Each of the 15 point defects in crystals that contain lithium in the table has been treated with r2SCAN in the unnamed code, and the maximum atomic spin moment and change in volume per atom given there are the results of these calculations.

```
crystal,crystal structure,defect,max. spin moment of an atom (μB),change in volume (%)
LiMnPd2,Heusler,"Bi-doped, cell of 32 atoms",4.2,3.59
LiLa2FeO6,R-3,"F-doped, cell of 40 atoms",2.4,0.20
NaLiTaNbO6,R3,"Co-doped, cell of 40 atoms",2.1,0.14
Li2NbOsO6,R-3,"Ta-doped, cell of 40 atoms",1.3,0.67
LiInTe2,I-42d,"Ni-doped, cell of 32 atoms",0.8,-1.92
LiNbO3,R3c,"Pt-doped, cell of 70 atoms",0.7,1.37
SrLiTiH6,F-43m,"Cd-doped, cell of 36 atoms",0.7,2.62
LiH3C3N3ClO3,R3m,"Se-doped, cell of 56 atoms",0.4,2.22
LiGe2N3,Cmc2_1,"C-doped, cell of 36 atoms",0.4,0.97
LiCl,rock salt,"Zn-doped, cell of 54 atoms",0.4,1.71
LiO,P6_3/mmc,"Be-doped, cell of 32 atoms",0.4,1.69
Li3BiO4,P2/c,4.17% F,0.2,1.17
Li5TaO5,C2/m,"Hf-doped, cell of 66 atoms",0.2,0.88
LiTaO3,R3c,7.14% Te,0.2,0.33
LiC2O2,C2/m,"P-doped, cell of 50 atoms",0.1,3.56
```

At the upper end of the change in volume per atom values stands Bi-doped LiMnPd2 with 3.59 %. The lower end is held by Ni-doped LiInTe2, with -1.92 %. Ordering the crystals by change in volume per atom does not bring any clear order into their values of maximum atomic spin moment.